### Minimum direct gaps of crystals of space group I-4m2: calculated values

I calculated the minimum direct gaps of 9 crystals of space group I-4m2 with HSE06, using VASP 6.6.1, and the values are collected below. Before these calculations, the structures were relaxed with PBEsol. The mean atomic mass is not a calculated result but follows from the formula.

| crystal | minimum direct gap (eV) | mean atomic mass (u) |
|---|---|---|
| Cd3Hg2Te5 | 0.79 | 138 |
| Cd3Hg2Se5 | 0.79 | 113 |
| Cd3Hg2S5 | 1.37 | 90 |
| B3Sb2As | 1.39 | 58 |
| Al2BAsP2 | 1.60 | 34 |
| MgScTe2I | 1.65 | 90 |
| LiCr4SbO8 | 2.82 | 33 |
| ScTaO4 | 4.47 | 48 |
| TiSi2SnO8 | 4.75 | 29 |

The mean minimum direct gap is 4.01 eV for the 3 crystals that contain oxygen and 1.27 eV for the remaining ones. Crystals with a larger minimum direct gap mostly have a lower mean atomic mass. One exception is MgScTe2I: its minimum direct gap is larger than that of B3Sb2As (1.65 eV against 1.39 eV), yet its mean atomic mass is higher (90 u against 58 u).